### Minimum direct gap and mean nearest-neighbour distance across films with (0001) faces

The table below has 8 films with (0001) faces in it. The columns are minimum direct gap and mean nearest-neighbour distance. None of it is measured. It all comes from PBE runs in VASP.

```
crystal        crystal structure                     film  minimum direct gap (eV)  mean nearest-neighbour distance (Å)
GaP(0001)                   R-3m                    6.4 Å                    2.120                                 2.28
Na3Sb(0001)             P6_3/mmc                   19.1 Å                    0.485                                 3.12
SrCd2P2(0001)              P-3m1                   22.0 Å                    0.701                                 2.74
SiO2(0001)                     –    9 Å, O at the surface                    3.635                                 1.60
ZnSnO3(0001)                 R-3                    4.8 Å                    2.374                                 1.95
AlN(0001)               P6_3/mmc                    8.4 Å                    3.631                                 1.91
MgO(0001)                      –  11 Å, Mg at the surface                    3.416                                 2.03
Cu3AgO2(0001)                  –   12 Å, O at the surface                    0.859                                 1.92
```

Put the mean nearest-neighbour distance next to the minimum direct gap. Mostly, when one goes up, the other goes down. Here's an exception. The mean nearest-neighbour distance of MgO(0001), 2.03 Å, is larger than the 1.92 Å of Cu3AgO2(0001). Even so, the minimum direct gap of MgO(0001) is larger: 3.416 eV, where Cu3AgO2(0001) has 0.859 eV. Which crystal has the largest minimum direct gap? That's SiO2(0001), at 3.635 eV. The smallest belongs to Na3Sb(0001), at 0.485 eV.